Here we compare 9 crystals that contain gallium by their band gap and effective hole mass. The values are not measured but calculated, with PBE in ABINIT 10.8.3. The mean atomic mass needs no calculation of this kind, since it follows from the formula alone.

| crystal | structure | mean atomic mass (u) | band gap (eV) | hole mass (mₑ) |
|---|---|---|---|---|
| Al5GaSb6 | P3m1 | 77.9 | 0.588 | 0.123 |
| AlGa2In2P5 | R3m | 55.1 | 0.837 | 0.228 |
| Al5GaAs6 | P3m1 | 54.5 | 1.171 | 0.207 |
| Al5Ga3As7P | Cm | 56.2 | 1.213 | 0.180 |
| Al2Ga2AsP3 | Amm2 | 45.2 | 1.399 | 0.237 |
| Al5GaP6 | P3m1 | 32.5 | 1.559 | 0.334 |
| AlGa2N3 | P3m1 | 34.7 | 2.174 | 0.585 |
| Al2GaN3 | P3m1 | 27.6 | 2.815 | 0.717 |
| GaAl3N4 | P3m1 | 25.8 | 3.211 | 0.718 |

Of all the crystals listed, GaAl3N4 has the largest effective hole mass (0.718 mₑ) and Al5GaSb6 the smallest (0.123 mₑ). By and large, the effective hole mass falls as the mean atomic mass rises in this table, so that a higher mean atomic mass usually means a smaller effective hole mass. Not every pair fits, however. For AlGa2In2P5 and Al5GaAs6 the mean atomic mass is 55.1 u and 54.5 u, and the effective hole mass is 0.228 mₑ and 0.207 mₑ, so the higher mean atomic mass here goes with the larger effective hole mass. Along Al5GaP6 0.334 mₑ, Al5GaAs6 0.207 mₑ, Al5GaSb6 0.123 mₑ, where one element moves down its group while the rest stay the same, the effective hole mass decreases step by step.